For this sheet I ran mBEEF calculations in VASP 6.6.1 on 6 crystals that contain carbon. The table gives the resulting minimum direct gap and effective electron mass. All structures were first relaxed with HSE06+D3, and I used them as they were. The column of mean atomic mass needs no calculation, since the formula determines it.

<table>
<tr><th>crystal</th><th>structure</th><th>minimum direct gap (eV)</th><th>electron mass (mₑ)</th><th>mean atomic mass (u)</th></tr>
<tr><td>FeC5O5</td><td>C2/c</td><td>3.845</td><td>3.7</td><td>18</td></tr>
<tr><td>H3SeC4</td><td>P2_1/c</td><td>2.731</td><td>2.6</td><td>16</td></tr>
<tr><td>CS2</td><td>P4_2/mnm</td><td>3.512</td><td>1.8</td><td>25</td></tr>
<tr><td>CO2</td><td>rutile</td><td>7.498</td><td>0.7</td><td>15</td></tr>
<tr><td>ZnH6C2</td><td>P2_1/c</td><td>5.157</td><td>0.7</td><td>11</td></tr>
<tr><td>MgH6C2</td><td>P2_1/c</td><td>4.627</td><td>0.5</td><td>6</td></tr>
</table>

The effective electron mass ranges from 0.5 mₑ for MgH6C2 up to 3.7 mₑ for FeC5O5. In most cases, the crystal with the higher mean atomic mass also has the larger effective electron mass. One counterexample is CS2 compared with FeC5O5. Its mean atomic mass is higher (25 u versus 18 u), while its effective electron mass is smaller (1.8 mₑ versus 3.7 mₑ).